**Birefringence and band gap of crystals of three elements**

Let's look at 13 crystals of three elements. We use VASP 6.6.1 with PBE to calculate their birefringence and band gap, and the table sums them up. We don't relax the structures in these runs. That step uses PBEsol, a different method, and happens first.

```
crystal,structure,"birefringence, extraordinary less ordinary index",band gap (eV)
Al2CS,P3m1,0.184,1.64
GeSiC2,P3m1,0.082,2.31
AlBN2,P-4m2,0.006,3.06
NaLiCl2,P4/mmm,0.000,5.65
Na4Br3Cl,Pm-3m,0.000,4.41
Cu4SeO,P-43m,0.000,1.16
Rb2SnCl6,Fm-3m,0.000,2.51
Na4BrCl3,Pm-3m,0.000,4.87
Sc2InN3,P-3m1,-0.065,1.02
MgSiN2,R-3m,-0.073,4.33
PbClF,P4/nmm,-0.130,3.49
MgGeN2,R-3m,-0.197,2.47
Li2SnN2,P-3m1,-0.300,2.10
```

Sorting by band gap doesn't sort the crystals by birefringence in any clear way. The 5 crystals that contain nitrogen have a mean birefringence of -0.126, and the others have one of 0.017. The birefringence runs from -0.300 for Li2SnN2 up to 0.184 for Al2CS.